Elemental crystals compared by mean nearest-neighbour distance, transverse speed of sound, shear modulus and elastic constant C11

The table lists the mean nearest-neighbour distance, transverse speed of sound, shear modulus and elastic constant C11 of 17 elemental crystals, calculated with MEAM in LAMMPS.

```
crystal	structure	mean nearest-neighbour distance (Å)	transverse speed of sound (km/s)	shear modulus (GPa)	C11 (GPa)
Si	P6_3/mmc	2.35	6.12	86.89	194
Co	bcc	2.43	2.99	79.22	241
Co	Fd-3m	2.43	3.22	88.19	281
Fe	bcc	2.48	3.32	86.20	242
Cr	bcc	2.50	4.15	124.31	344
Co	fcc	2.50	3.16	88.34	279
Cu	fcc	2.55	2.40	51.51	176
V	bcc	2.60	2.89	52.25	233
Ir	fcc	2.72	3.16	225.01	600
Pd	Fd-3m	2.72	2.78	84.66	259
Pd	P6_3/mmc	2.75	2.08	51.72	277
Pd	fcc	2.75	2.03	49.75	235
Pt	hcp	2.76	1.87	75.15	404
Nb	bcc	2.86	1.93	31.96	243
Zr	P6/mmm	3.00	2.02	26.32	155
Mg	fcc	3.20	3.24	18.29	52
Y	hcp	3.57	2.28	23.10	78
```

The transverse speed of sound ranges from 1.87 km/s for Pt to 6.12 km/s for Si. The table shows a tendency for the mean nearest-neighbour distance to decrease as the transverse speed of sound increases. Mg breaks the pattern relative to Cu. Its transverse speed of sound is higher (3.24 km/s against 2.40 km/s), and still its mean nearest-neighbour distance is larger (3.20 Å against 2.55 Å). Y and Pt form one more exception. Y has the higher transverse speed of sound, 2.28 km/s against 1.87 km/s, but the mean nearest-neighbour distance of Y, at 3.57 Å, is larger than the 2.76 Å we find for Pt. Co (Fd-3m) and Mg have nearly the same transverse speed of sound (3.22 km/s and 3.24 km/s) but clearly different mean nearest-neighbour distances (2.43 Å and 3.20 Å).